Listed below are the density of states near the Fermi level, mean nearest-neighbour distance and maximum atomic spin moment of 17 crystals that contain platinum, each computed at the PBEsol level with VASP 6.6.1.

```
crystal                DOS within 0.2 eV of the Fermi level (states/eV per atom)  mean nearest-neighbour distance (Å)  max. spin moment of an atom (μB)
ErPt4Re (F-43m)                                                              1.6                                2.751                             2.687
VGaPt2 (Heusler)                                                             1.2                                2.667                             1.438
NiPtRh6 (P-6m2)                                                              1.7                                2.658                             0.835
MnPtSn (half-Heusler)                                                        0.6                                2.649                             3.612
FePd2Pt (F-43m)                                                              0.8                                2.646                             3.206
FePt2 (I4/mmm)                                                               0.7                                2.624                             2.939
FePt (Imm2)                                                                  0.8                                2.623                             2.972
Ni3Pd2Pt3 (Pmmm)                                                             1.7                                2.611                             0.724
FeCoPtRh (Pmmm)                                                              1.2                                2.606                             2.834
LiFePt2 (P4/mmm)                                                             0.8                                2.605                             3.125
Co4CuPdPt2 (P2/m)                                                            1.1                                2.575                             1.801
CoPt (Imm2)                                                                  1.1                                2.572                             1.882
Fe2NiPt (I4/mmm)                                                             0.6                                2.569                             2.698
Co2NiPt (I4/mmm)                                                             1.1                                2.529                             1.732
Co5CuPt2 (P3m1)                                                              0.9                                2.488                             1.850
Fe2Ni2Pt (Cm)                                                                0.9                                2.478                             2.652
Co5Ni2Pt3 (P3m1)                                                             0.9                                2.472                             1.853
```

When the crystals were compared pairwise, the one with the higher density of states near the Fermi level usually had the smaller maximum atomic spin moment. For FeCoPtRh and Co5CuPt2, the relation was reversed: FeCoPtRh had the higher density of states near the Fermi level (1.2 states/eV per atom, compared with 0.9 states/eV per atom), yet its maximum atomic spin moment (2.834 μB) was larger than that of Co5CuPt2 (1.850 μB). With 3.612 μB, MnPtSn showed the largest maximum atomic spin moment of all entries. At the other end, the maximum atomic spin moment of Ni3Pd2Pt3 was 0.724 μB.